This table lists the volume per atom and density of 12 crystals of space group P3m1 that contain tellurium, which I calculated with r2SCAN+rVV10 in the unnamed plane-wave code. The mean atomic mass follows from the chemical formula alone, so it is not a computed result.

```
crystal,mean atomic mass (u),volume per atom (Å³),density (g/cm³)
Bi2TeSe,156.13,32.396,8.0
Pt2Re2Te7Se,144.56,25.306,9.5
W2MoTe6,136.58,25.892,8.8
Hf2Te3Se,136.46,29.622,7.6
HfPtTe2Se2,131.12,26.204,8.3
Pb2Te5SeC,127.04,28.860,7.3
BiPTe2,123.79,29.017,7.1
Ga3GeBiTe7,115.33,28.657,6.7
HfTiTe2Se2,106.58,26.555,6.7
ScGa3GeTe7,101.66,27.727,6.1
Nb2TeSe,98.10,21.003,7.8
Zn5HgTe3Se3,95.60,26.212,6.1
```

I see a tendency for crystals with a higher density to have a higher mean atomic mass too, with some exceptions. This does not hold for Nb2TeSe and BiPTe2: Nb2TeSe has the higher density of the two, 7.8 g/cm³ against 7.1 g/cm³, and still the lower mean atomic mass, 98.10 u against 123.79 u. BiPTe2 is the less dense of the two even though its atoms are heavier. The reason is that they take up more room, 29.017 Å³ per atom against 21.003 Å³ for Nb2TeSe, and density is the mean atomic mass divided by the volume per atom. W2MoTe6 is a further exception when compared with Bi2TeSe. Its density of 8.8 g/cm³ is higher than the 8.0 g/cm³ of Bi2TeSe, and still its mean atomic mass of 136.58 u is lower than the 156.13 u of Bi2TeSe. Bi2TeSe has heavier atoms than W2MoTe6 and is still the less dense of the two. This follows from the volumes per atom, 32.396 Å³ for Bi2TeSe and 25.892 Å³ for W2MoTe6: density is mean atomic mass over volume per atom, and the volume difference outweighs the mass difference.

These results do not establish that all of the crystals can be produced. Some of them have so far only been described on paper.